We list 7 sheets that contain cadmium in the table below. Each row shows the ionisation energy and electron affinity of one crystal. These values were computed with LDA in GPAW 26.7.0. Before these calculations, the structures were relaxed with another method. That method was PBE+D3(BJ).

```
crystal           form  ionisation energy (eV)  electron affinity (eV)
CdMoTeO6  single layer                    8.37                    5.19
CdHgCl4   single layer                    7.82                    5.13
CdCl2         5 layers                    8.09                    4.87
ZnCdCl4       2 layers                    8.09                    4.37
ZnCd2Cl6  single layer                    8.12                    4.18
CdI2          2 layers                    6.33                    4.00
CdPbI4        2 layers                    6.12                    3.94
```

Among these crystals, the ionisation energy is highest for CdMoTeO6 (8.37 eV). It is lowest for CdPbI4 (6.12 eV). The table shows a tendency. The electron affinity mostly grows with the ionisation energy. ZnCd2Cl6 and CdHgCl4 go against this tendency. The ionisation energy of ZnCd2Cl6 is higher, at 8.12 eV against 7.82 eV. Yet its electron affinity is smaller, at 4.18 eV against 5.13 eV.